Here we look at 7 sheets that contain lead. For each one, the table gives the electron affinity, ionisation energy and band gap, calculated with LDA using PySCF. The crystal structures used here were relaxed beforehand with a different method, rev-vdW-DF2.

| crystal | form | electron affinity (eV) | ionisation energy (eV) | band gap (eV) |
|---|---|---|---|---|
| PbSb2Te4 | single layer | 4.61 | 5.351 | 0.7 |
| PbBi2Te4 | parallel, Te over a deeper Te | 4.69 | 5.247 | 0.6 |
| SnPbO2 | 4 layers | 4.28 | 5.060 | 0.8 |
| PbSe | 2 layers | 3.79 | 4.752 | 1.0 |
| PbO | 3 layers | 2.98 | 4.544 | 1.6 |
| CdPb3O4 | 2 layers | 3.11 | 4.344 | 1.2 |
| PbSnS2 | 2 layers | 3.25 | 4.312 | 1.1 |

Among these crystals, the band gap is largest for PbO, where it reaches 1.6 eV. It is smallest for PbBi2Te4, at 0.6 eV. Sorted by electron affinity, the crystals follow exactly the reverse sequence of the one we get when sorting by band gap. This holds for every crystal in the table. Taking the mean band gap over the 3 crystals that contain oxygen gives 1.2 eV. For the remaining crystals, the mean is 0.8 eV.